### Crystals of three elements compared by transverse speed of sound, volume per atom and minimum optical phonon frequency

Calculated values of transverse speed of sound, volume per atom and minimum optical phonon frequency for 20 crystals of three elements are collected in the table. The calculations used MACE-MPA-0 in MACE.

| crystal | transverse speed of sound (km/s) | volume per atom (Å³) | min. optical phonon at Γ (cm⁻¹) |
|---|---|---|---|
| Pt6SiGe2 (P-6) | 1.16 | 15.488 | −52 |
| AuSbO2 (R-3m) | 1.36 | 17.680 | −104 |
| ZnNiBi2 (P-3m1) | 1.67 | 22.450 | 71 |
| CoNiSn8 (C222) | 1.73 | 22.953 | 42 |
| Mg2PCl (R3m) | 2.14 | 25.398 | 54 |
| GdYO2 (R3m) | 2.24 | 19.233 | 78 |
| Si3Pb3N8 (P-6) | 2.25 | 14.442 | −98 |
| Ga2Fe3Mo3 (R-3m) | 2.41 | 13.570 | 87 |
| Fe9NiPd2 (P4/mmm) | 2.65 | 12.601 | 108 |
| Ir8Si7Ge (R3) | 2.74 | 13.373 | 90 |
| Al2CuRu (Cmme) | 2.99 | 13.534 | 102 |
| TaSO (Cmmm) | 3.03 | 15.486 | 33 |
| Co2NiRu (R3m) | 3.50 | 11.911 | 92 |
| TiNbGe (P-62m) | 3.64 | 16.261 | 125 |
| FeNi3S8 (R-3) | 3.73 | 14.170 | 129 |
| Zr3NbO8 (I4/mmm) | 3.82 | 11.194 | −208 |
| HfCrC2 (P4/mmm) | 3.94 | 10.644 | −227 |
| Ca2MgS3 (Immm) | 3.94 | 21.549 | 18 |
| VGaO4 (Cmmm) | 4.07 | 10.317 | −247 |
| GeC2O6 (C2) | 4.43 | 9.613 | 154 |

On the whole, the crystals with a higher transverse speed of sound are those with a smaller volume per atom, with some exceptions. Ca2MgS3 runs against this: its transverse speed of sound is higher than that of Fe9NiPd2 (3.94 km/s against 2.65 km/s), yet its volume per atom, 21.549 Å³, is larger than the 12.601 Å³ of Fe9NiPd2. In the phonon table, a negative frequency stands for an imaginary one. Any such entry means that the structure is not stable in this form.